We calculated the density, mean nearest-neighbour distance and maximum atomic spin moment of 15 crystals of two elements with PBE, using VASP 6.6.1, and list them in the table. Only the mean atomic mass is not a calculated result. It is obtained from the formula.

```
crystal             density (g/cm³)  mean atomic mass (u)  mean nearest-neighbour distance (Å)  max. spin moment of an atom (μB)
VN (zinc blende)              4.904                    32                               1.9258                               0.8
TiCu (C2/m)                   6.143                    56                               2.5272                               0.5
Fe3Co (Cu3Au type)            8.081                    57                               2.5434                               2.5
FeNi3 (Pmmm)                  8.676                    58                               2.4878                               2.7
Co3Cu (Cu3Au type)            8.921                    60                               2.5102                               1.7
Fe7Pd (Im-3m)                 8.371                    62                               2.5209                               2.7
CoSe2 (Pa-3)                  7.207                    72                               2.4225                               0.7
GdCo5 (P6/mmm)                9.018                    75                               2.5043                               6.6
PrZn5 (P6/mmm)                7.169                    78                               2.7252                               2.1
CaSm (R-3m)                   3.897                    95                               3.8253                               5.7
CoRu7 (Cmmm)                 11.436                    96                               2.6087                               1.8
Ni2Pt (I4/mmm)               13.698                   104                               2.5298                               0.7
Fe3Pt2 (P4/mmm)              13.644                   112                               2.6234                               3.0
HoTe (rock salt)              7.895                   146                               3.1333                               3.4
FePt2 (P-3m1)                16.817                   149                               2.6505                               3.0
```

Of the crystals in the table, CaSm has the largest mean nearest-neighbour distance, at 3.8253 Å, while VN has the smallest, at 1.9258 Å. The mean nearest-neighbour distance and the mean atomic mass largely go together: a larger mean nearest-neighbour distance usually comes with a higher mean atomic mass. Not every pair fits, however. Compared with CoSe2, TiCu has the larger mean nearest-neighbour distance, 2.5272 Å against 2.4225 Å, and still its mean atomic mass of 56 u is lower than the 72 u of CoSe2. The comparison of TiCu with Ni2Pt shows that a similar mean nearest-neighbour distance (2.5272 Å and 2.5298 Å) does not imply a similar mean atomic mass (56 u and 104 u).